For 12 point defects in crystals that contain sulfur, we calculated the change in volume per atom and distance to the site's neighbours with PBEsol, using CP2K 2026.2, and collect the results in the following table.

```
crystal       crystal structure                                                             defect  change in volume (%)  mean distance to neighbours (Å)
CdAg2SnSe2S2               Fmm2                                         As-doped, cell of 32 atoms                 0.546                            2.582
NiS                   NiAs type                                                           8.33% Cu                 1.038                            2.444
Zn5TeS4                   I-4m2                                                              25% I                14.707                            2.898
Cd3Se2S                    P3m1                                                           8.33% Sb                 1.060                            2.763
WS3                   ReO3 type                                         Nb-doped, cell of 32 atoms                 1.083                            2.367
ZrHfSn2S8                  C2/m                                         Se-doped, cell of 24 atoms                 0.795                            2.730
CuInS2                    I-42d                                                           12.5% Li                -1.566                            2.403
AlAgS2                     P3m1                                                           12.5% Se                 2.447                            2.496
Ge2TeS                       Pm  Bi-doped, −1% biaxial strain in the (001) plane, cell of 32 atoms                 0.373                            2.929
HgS                 zinc blende                                                            3.7% Cl                 1.116                            2.876
Sc2CdS4                  spinel                                         Zn-doped, cell of 28 atoms                -2.064                            2.370
TlBS3                    P2_1/c                                                             25% Si                 0.307                            3.115
```

No clear trend links the distance to the site's neighbours to the change in volume per atom in this table. Of all entries, Zn5TeS4 with 25% I shows the largest change in volume per atom, at 14.707 %, while Zn-doped Sc2CdS4 shows the smallest change in volume per atom, at -2.064 %.